The table gives calculated values of the mean nearest-neighbour distance, bulk modulus and longitudinal speed of sound for 15 crystals of space group P-6m2. The calculations were done in the unnamed plane-wave code with PBEsol.

```json
[
  {"crystal": "RbKBa6", "mean nearest-neighbour distance (Å)": 4.36, "bulk modulus (GPa)": 6.99, "longitudinal speed of sound (km/s)": 1.90},
  {"crystal": "RbPb2AsBr2", "mean nearest-neighbour distance (Å)": 3.16, "bulk modulus (GPa)": 30.24, "longitudinal speed of sound (km/s)": 2.77},
  {"crystal": "RbSn2AsBr2", "mean nearest-neighbour distance (Å)": 3.11, "bulk modulus (GPa)": 31.40, "longitudinal speed of sound (km/s)": 3.13},
  {"crystal": "RbGe2AsBr2", "mean nearest-neighbour distance (Å)": 2.95, "bulk modulus (GPa)": 36.06, "longitudinal speed of sound (km/s)": 3.51},
  {"crystal": "YMg", "mean nearest-neighbour distance (Å)": 3.31, "bulk modulus (GPa)": 36.40, "longitudinal speed of sound (km/s)": 4.06},
  {"crystal": "Ca3SiTe", "mean nearest-neighbour distance (Å)": 3.08, "bulk modulus (GPa)": 37.13, "longitudinal speed of sound (km/s)": 4.32},
  {"crystal": "ZrTiGe2", "mean nearest-neighbour distance (Å)": 2.75, "bulk modulus (GPa)": 121.16, "longitudinal speed of sound (km/s)": 5.26},
  {"crystal": "ScCu2N2Cl", "mean nearest-neighbour distance (Å)": 2.08, "bulk modulus (GPa)": 135.98, "longitudinal speed of sound (km/s)": 6.21},
  {"crystal": "ZrTaAlC", "mean nearest-neighbour distance (Å)": 2.39, "bulk modulus (GPa)": 168.15, "longitudinal speed of sound (km/s)": 6.11},
  {"crystal": "Lu2GaInO6", "mean nearest-neighbour distance (Å)": 2.05, "bulk modulus (GPa)": 170.32, "longitudinal speed of sound (km/s)": 5.62},
  {"crystal": "Sc2AlGaO6", "mean nearest-neighbour distance (Å)": 1.94, "bulk modulus (GPa)": 200.48, "longitudinal speed of sound (km/s)": 8.60},
  {"crystal": "Fe7Ru", "mean nearest-neighbour distance (Å)": 2.40, "bulk modulus (GPa)": 324.72, "longitudinal speed of sound (km/s)": 7.71},
  {"crystal": "TaV2N3", "mean nearest-neighbour distance (Å)": 2.09, "bulk modulus (GPa)": 352.20, "longitudinal speed of sound (km/s)": 8.45},
  {"crystal": "NbMo3N4", "mean nearest-neighbour distance (Å)": 2.16, "bulk modulus (GPa)": 369.00, "longitudinal speed of sound (km/s)": 8.69},
  {"crystal": "TaW2Mo2C5", "mean nearest-neighbour distance (Å)": 2.18, "bulk modulus (GPa)": 371.71, "longitudinal speed of sound (km/s)": 7.37}
]
```

As a rough trend, the longitudinal speed of sound is higher for crystals whose bulk modulus is higher. TaW2Mo2C5 and Sc2AlGaO6 go against this tendency. TaW2Mo2C5 has the higher bulk modulus of the two (371.71 GPa against 200.48 GPa), but its longitudinal speed of sound (7.37 km/s) is lower than that of Sc2AlGaO6 (8.60 km/s). Another case that does not fit is the comparison of Lu2GaInO6 with ScCu2N2Cl. Here Lu2GaInO6 reaches a higher bulk modulus of 170.32 GPa, compared with 135.98 GPa for ScCu2N2Cl, and yet its longitudinal speed of sound of 5.62 km/s is lower than the 6.21 km/s of ScCu2N2Cl.